Results for crystals of space group P3m1 that contain nitrogen: elastic constant C11, lattice parameter a and Poisson's ratio

The following table gives calculated values of the elastic constant C11, lattice parameter a and Poisson's ratio for 9 crystals of space group P3m1 that contain nitrogen. All calculations were carried out with PBEsol in VASP.

\begin{tabular}{lrrr}
\hline
crystal & C11 (GPa) & a (Å) & Poisson's ratio \\
\hline
Hf2TaC2N & 536 & 3.20 & 0.22 \\
Hf2NbCN2 & 525 & 3.18 & 0.23 \\
Hf2TiC2N & 522 & 3.17 & 0.20 \\
B3PN2 & 465 & 2.76 & 0.20 \\
AlGa3PN3 & 259 & 3.31 & 0.27 \\
Sc2AlInN4 & 240 & 3.45 & 0.35 \\
InBAsN & 224 & 3.43 & 0.27 \\
Al2InPN2 & 189 & 3.47 & 0.32 \\
Ga2SbAsN2 & 148 & 3.79 & 0.33 \\
\hline
\end{tabular}

The crystals Sc2AlInN4 and InBAsN had nearly the same lattice parameter a, 3.45 Å and 3.43 Å, but clearly different values of the Poisson's ratio: 0.35 and 0.27. As a tendency, the Poisson's ratio increased along with the lattice parameter a across the table.

One exception was Hf2TaC2N: its lattice parameter a was larger than that of Hf2NbCN2 (3.20 Å against 3.18 Å), yet its Poisson's ratio, 0.22, was lower than the 0.23 of Hf2NbCN2. The 3 crystals that contain carbon had a mean Poisson's ratio of 0.22, the others one of 0.29.